# Net spin moments per atom for a set of crystals that contain tin

Calculations with r2SCAN in VASP provided the net spin moments per atom of 7 crystals that contain tin, which are summarized in the table below. Structural relaxation had been done separately, with PBE+U, prior to the calculations reported here. Only the mean atomic mass is not a calculated quantity here. It is fixed by the formula.

\begin{tabular}{lrr}
\hline
crystal & net moment per atom (μB) & mean atomic mass (u) \\
\hline
NiSn2O5 (Cmcm) & 0.0 & 47.01 \\
CsFeSnO4 (Imm2) & 0.0 & 53.07 \\
Li2Ni2SnO6 (Cmce) & 0.2 & 31.45 \\
NaMnSn2F11 (C2/m) & 0.3 & 34.96 \\
K2FeSn2O6 (C222\_1) & 0.4 & 42.50 \\
Ba2MnSn2O7 (P-42\_1m) & 0.0 & 56.58 \\
NaNiSnO4 (Pmc2\_1) & 0.1 & 37.77 \\
\hline
\end{tabular}

There is a general tendency for the mean atomic mass to be lower in crystals whose net spin moment per atom is larger. Not every pair follows the rule. For K2FeSn2O6 the net spin moment per atom is 0.4 μB and for Li2Ni2SnO6 it is 0.2 μB, yet the mean atomic mass of K2FeSn2O6 (42.50 u) is higher than that of Li2Ni2SnO6 (31.45 u).